### Copper-doped crystals: change in volume per atom, substitution energy and distance to the site's neighbours

The change in volume per atom, substitution energy and distance to the site's neighbours shown here were calculated for 8 copper-doped crystals with UPET at the PET-OMat-S level.

```
crystal     crystal structure                      defect  change in volume (%)  substitution energy (eV)  mean distance to neighbours (Å)
LiFeP                  P4/nmm  Cu-doped, cell of 24 atoms                  0.30                       0.9                            2.315
Zn3Cd2S5                  R3m  Cu-doped, cell of 30 atoms                 −0.47                       1.6                            2.351
FeNi6Pt                 Fm-3m  Cu-doped, cell of 32 atoms                 −0.10                       0.1                            2.560
MnGaNi               P6_3/mmc  Cu-doped, cell of 36 atoms                 −0.15                       0.3                            2.690
AlPtMo6                  Pm-3  Cu-doped, cell of 32 atoms                 −0.75                       1.5                            2.765
Ag                        fcc  Cu-doped, cell of 27 atoms                 −1.13                       0.4                            2.889
Li6ZnCd                  R-3m  Cu-doped, cell of 32 atoms                 −2.38                       0.0                            2.894
Li2Mg2BiAs              P-4m2  Cu-doped, cell of 24 atoms                 −2.62                       1.4                            3.008
```

Substitution energy and distance to the site's neighbours do not appear to be linked in any clear way here. Cu-doped Zn3Cd2S5 has the highest substitution energy in the table (1.6 eV), and Cu-doped Li6ZnCd has the lowest substitution energy (0.0 eV).

All defects are treated as neutral. Their energies refer to exchange of atoms with the pure elements.